Collected below are the Young's modulus, lattice parameter a, Debye temperature and density of 14 crystals with the zinc-blende structure, obtained from PET-MAD-S 1.6 calculations carried out with UPET 0.3.1.

```
crystal,Young's modulus (GPa),a (Å),elastic Debye temperature (K),density (g/cm³)
YP,15.1,6.288,137.37,3.2
TiC,120.5,4.716,484.10,3.8
ZnS,88.5,5.391,355.91,4.1
SiSn,71.1,6.029,273.77,4.4
YN,103.1,5.265,363.30,4.7
AgS,20.2,5.647,139.45,5.2
BAs,274.2,4.785,655.38,5.2
GaAs,100.5,5.673,323.69,5.3
ZnSe,76.9,5.665,280.52,5.3
InSb,55.3,6.541,198.23,5.6
NbC,180.8,4.834,456.25,6.2
CuTe,41.0,5.842,175.20,6.4
HgS,32.6,5.937,142.54,7.4
TaC,214.5,4.817,365.91,11.5
```

- Of the crystals listed, BAs has the highest Debye temperature, at 655.38 K, and YP the lowest, at 137.37 K.
- Crystals with a higher Debye temperature tend to have a higher Young's modulus as well.
- A comparison of TiC with TaC runs the other way. With 484.10 K against 365.91 K, the Debye temperature of TiC is higher, while its Young's modulus, 120.5 GPa against 214.5 GPa, is lower.
- Despite an almost equal Debye temperature, 363.30 K for YN and 365.91 K for TaC, the two crystals show a distinctly different Young's modulus: 103.1 GPa and 214.5 GPa, respectively.